The work function and density of states near the Fermi level of films that contain palladium

Using CP2K and PBE, we calculated the work function and density of states near the Fermi level for 7 films that contain palladium, and the table shows the results. The atomic positions and cell shapes come from an earlier relaxation with LDA.

| crystal | crystal structure | film | work function (eV) | DOS within 0.2 eV of the Fermi level (states/eV per atom) |
|---|---|---|---|---|
| LaPd2As2(100) | I4/mmm | 10.6 Å | 3.76 | 0.38 |
| NiPdGe2(010) | Pmc2_1 | 17.8 Å | 4.27 | 0.40 |
| NiPdSiGe(010) | Pmc2_1 | 17.7 Å | 4.28 | 0.38 |
| CoPdO2(11-20) | R-3m | 7.0 Å | 4.43 | 0.49 |
| PdSi(001) | Pnma | 6.0 Å | 4.55 | 0.45 |
| PdSe2(100) | Pa-3 | 9.3 Å | 4.78 | 0.41 |
| PdPt(100) | P4/nmm | 6.9 Å | 4.83 | 1.87 |

A larger work function mostly comes with a higher density of states near the Fermi level. Not every crystal fits. PdSe2(100) has a work function of 4.78 eV and CoPdO2(11-20) one of 4.43 eV, so the work function of PdSe2(100) is larger. Yet the density of states near the Fermi level of PdSe2(100) is lower: 0.41 states/eV per atom against 0.49 states/eV per atom.